### Computed volume per atom and transverse speed of sound of elemental crystals

I computed volume per atom and transverse speed of sound for 10 elemental crystals with revPBE, using GPAW 26.7.0. The results are in the table.

| crystal | structure | volume per atom (Å³) | transverse speed of sound (km/s) |
|---|---|---|---|
| W | bcc | 16.253 | 2.81 |
| Sn | diamond | 37.436 | 1.97 |
| Nb | bcc | 18.306 | 1.80 |
| Pt | fcc | 15.818 | 1.65 |
| Ti | fcc | 17.707 | 2.86 |
| Ir | fcc | 14.576 | 3.15 |
| Si | diamond | 20.781 | 5.25 |
| Al | fcc | 16.744 | 3.20 |
| Au | fcc | 18.524 | 1.00 |
| Ge | diamond | 24.448 | 2.83 |

Sorting by volume per atom gives no clear order in the transverse speed of sound. The transverse speed of sound ranges from 1.00 km/s for Au to 5.25 km/s for Si.